Outward shift of the neighbours and maximum shift of a host atom in a set of point defects in crystals that contain silicon

The table gives calculated outward shift of the neighbours and maximum shift of a host atom for 13 point defects in crystals that contain silicon. The calculations were done in GPAW 26.7.0 at the PBE level.

```
crystal    crystal structure                                                                                           defect  mean outward shift of neighbours (Å)  max. shift of a host atom (Å)
SiGeSn2                 P3m1  Sn vacancy (next to 1 Ge and 3 Si), −0.75% biaxial strain in the (0001) plane, cell of 35 atoms                                  -0.8                            2.6
SiGe2                 Pmn2_1                                                      Ge vacancy (next to 4 Si), cell of 23 atoms                                  -0.6                            2.2
Si9Sn                     Cm                                                       Si vacancy (site 3 of 9), cell of 29 atoms                                  -0.6                            2.2
Si3Ge2C                 P3m1                                                       Ge vacancy (site 1 of 4), cell of 35 atoms                                  -0.5                            0.5
Si5Ge8Sn3                 Cm                                                       Sn vacancy (site 2 of 3), cell of 31 atoms                                  -0.5                            0.7
Si8Ge3Sn                P3m1                                                       Ge vacancy (site 1 of 3), cell of 35 atoms                                  -0.3                            0.3
Si2GeSn                 Pmm2                     Ge-on-Sn antisite, −2.4% biaxial strain in the (001) plane, cell of 32 atoms                                  -0.1                            0.1
SrAl2Si2               P-3m1                                                                     Al vacancy, cell of 29 atoms                                  -0.1                            0.1
Si2Ge                   Imm2                                                              Si-on-Ge antisite, cell of 30 atoms                                   0.0                            0.0
Si4Ge                   C2/m                                                Ge-on-Si antisite (site 1 of 4), cell of 30 atoms                                   0.0                            0.0
Si5GeN8                   Pm                                                       Si vacancy (site 5 of 5), cell of 27 atoms                                   0.1                            0.2
Si4SnC5                  R3m                                                Sn-on-Si antisite (site 3 of 4), cell of 30 atoms                                   0.2                            0.2
Si6GeC5                 P31m                                                 Ge-on-C antisite (site 1 of 2), cell of 36 atoms                                   0.3                            0.3
```

The outward shift of the neighbours ranges from -0.8 Å for the Sn vacancy in SiGeSn2 up to 0.3 Å for the Ge-on-C antisite in Si6GeC5. Most of the time, the crystals whose maximum shift of a host atom is larger are the ones whose outward shift of the neighbours is smaller. This does not hold for the Ge-on-C antisite in Si6GeC5 and the Ge-on-Sn antisite in Si2GeSn, though: the maximum shift of a host atom of the Ge-on-C antisite in Si6GeC5 is larger (0.3 Å compared with 0.1 Å), yet its outward shift of the neighbours is larger than that of the Ge-on-Sn antisite in Si2GeSn (0.3 Å compared with -0.1 Å).